### Volume per atom, elastic constant C44 and elastic constant C12 of crystals that contain nickel

This entry lists 13 crystals that contain nickel together with their volume per atom, elastic constant C44 and elastic constant C12, which I obtained from PET-OMat-S calculations in UPET.

| crystal | volume per atom (Å³) | C44 (GPa) | C12 (GPa) |
|---|---|---|---|
| FeCo2Ni (I4/mmm) | 11.05 | 126.0 | 149.9 |
| Ni2Pd (I4/mmm) | 12.39 | 111.0 | 116.4 |
| Al2NiO4 (spinel) | 9.74 | 107.2 | 156.2 |
| FeNi4Pd2Pt (P4mm) | 12.76 | 104.5 | 136.9 |
| VCo4Ni5 (P4/mmm) | 11.20 | 104.3 | 251.7 |
| Mn2Fe2Ni5Pt (P4mm) | 12.09 | 101.0 | 69.4 |
| Fe2Ni3 (I4/mmm) | 11.40 | 95.6 | 233.9 |
| Co10NiIr (P3m1) | 11.29 | 82.9 | 118.0 |
| Ni4Pt (R-3m) | 12.04 | 80.8 | 155.1 |
| AlCoNi2 (R3m) | 11.54 | 73.5 | 114.2 |
| Ta6ZnNi (Pm-3) | 16.91 | 57.1 | 88.4 |
| CrNiSb (P-62m) | 16.29 | 27.6 | 61.8 |
| MnAlNiSn (F-43m) | 15.71 | 23.3 | 105.3 |

Crystals with a higher elastic constant C12 mostly have a smaller volume per atom, though not without exceptions. An exception I find is FeNi4Pd2Pt, whose elastic constant C12 (136.9 GPa) is higher than that of AlCoNi2 (114.2 GPa) while its volume per atom (12.76 Å³) is larger than that of AlCoNi2 (11.54 Å³). Fe2Ni3 and FeCo2Ni likewise break the pattern. Of the two, Fe2Ni3 has the higher elastic constant C12, 233.9 GPa against 149.9 GPa for FeCo2Ni. Even so, the volume per atom I obtained for Fe2Ni3, 11.40 Å³, is larger than the 11.05 Å³ of FeCo2Ni.